We calculated the minimum direct gaps for 12 crystals of space group Pmm2 with r2SCAN in VASP 6.6.1, and the results are listed below. A different method, PBEsol, was used earlier to relax the crystal structures. The mean atomic mass only depends on which atoms are in the formula, so it is not part of the calculated results.

| crystal | minimum direct gap (eV) | mean atomic mass (u) |
|---|---|---|
| CdHgSeS | 0.355 | 106.0 |
| AlInSbP | 0.642 | 73.6 |
| La2HSe2I | 0.816 | 93.9 |
| CsGeI2Cl | 0.822 | 99.0 |
| LiZr2BiSe6 | 1.195 | 87.2 |
| MgZn3O4 | 1.700 | 35.6 |
| LiZr2BiS6 | 1.734 | 59.1 |
| Sr2ScNbO6 | 1.849 | 40.9 |
| LiZr2BiO6 | 3.127 | 49.4 |
| Zr3TiO8 | 3.169 | 37.5 |
| Ca2ZrTiO6 | 3.510 | 31.5 |
| BaSrZr2O6 | 4.091 | 50.3 |

- Of all the crystals in the table, BaSrZr2O6 has the largest minimum direct gap, 4.091 eV, and CdHgSeS has the smallest, 0.355 eV.
- Crystals with a higher mean atomic mass mostly have a smaller minimum direct gap.
- The trend is not followed by BaSrZr2O6 and MgZn3O4. The mean atomic mass of BaSrZr2O6 is higher (50.3 u, against 35.6 u for MgZn3O4), while the minimum direct gap of BaSrZr2O6, at 4.091 eV, is larger than the 1.700 eV of MgZn3O4.
- We can split the table into two groups: 6 crystals that contain oxygen, with a mean minimum direct gap of 2.908 eV, and the rest, with a mean of 0.927 eV.
- Look at the series LiZr2BiO6 3.127 eV, LiZr2BiS6 1.734 eV, LiZr2BiSe6 1.195 eV. Only one element is swapped, each time for the next one down its group, and the minimum direct gap goes down every time.